**Band gaps for a set of crystals of space group P-4m2 that contain nitrogen**

We report the band gaps of 8 crystals of space group P-4m2 that contain nitrogen, calculated at the r2SCAN level with VASP 6.6.1. Crystal structures were relaxed beforehand with PBE. No calculation enters the mean atomic mass, which is fixed by the formula.

```
crystal,band gap (eV),mean atomic mass (u)
Mn3PdN,0.00,57.0
Cu3Ag3N2,0.65,67.8
KLiSnN2,0.78,38.6
KNaPbN2,0.00,59.5
AlBN2,3.61,16.5
Mn3SnN,0.00,59.5
RbAlCuN2,0.00,40.8
B2PN,0.68,16.7
```

Despite similar mean atomic masses, 16.5 u for AlBN2 and 16.7 u for B2PN, their band gaps differ clearly: 3.61 eV against 0.68 eV. Where the mean atomic mass is higher, the band gap is usually smaller. This does not hold for Cu3Ag3N2 and Mn3PdN: Cu3Ag3N2 has the higher mean atomic mass (67.8 u against 57.0 u), but its band gap is larger (0.65 eV against 0.00 eV).